## Minimum direct gap and mean nearest-neighbour distance across crystals of space group Cm

Below are 17 crystals of space group Cm with their minimum direct gap and mean nearest-neighbour distance, all computed at the PBE+D3(BJ) level using VASP.

```
crystal      minimum direct gap (eV)  mean nearest-neighbour distance (Å)
Bi3SbTe6                       0.156                               3.0691
Bi5SbTe5Se4                    0.185                               2.9589
Bi5SbTe9                       0.198                               3.0735
Hf4Se5S3                       0.387                               2.5804
ScB2N3                         0.497                               1.5782
Sc4Bi2Te8Se                    0.549                               2.8630
In3SbSe4S2                     0.665                               2.6549
BiPN2Cl4                       1.005                               1.9784
Mo4Se7S                        1.137                               2.4949
Mo3TeSe4S                      1.180                               2.5037
W2Mo2Se5S3                     1.216                               2.4564
WMo4S10                        1.243                               2.3992
WMo3Se2S6                      1.364                               2.4208
WMo2Se6                        1.370                               2.5292
W4SeS7                         1.442                               2.4168
AlB2N3                         2.279                               1.5515
ZrHf3N4Cl4                     2.409                               2.3171
```

The largest minimum direct gap in the table belongs to ZrHf3N4Cl4 (2.409 eV), the smallest to Bi3SbTe6 (0.156 eV). Crystals with a larger minimum direct gap tend to have a smaller mean nearest-neighbour distance. Compare WMo2Se6 and ScB2N3: WMo2Se6 has the larger minimum direct gap, 1.370 eV against 0.497 eV, yet its mean nearest-neighbour distance of 2.5292 Å is larger than the 1.5782 Å found for ScB2N3. Taken as a group, the 4 crystals that contain antimony have a mean minimum direct gap of 0.301 eV, while the others have one of 1.237 eV.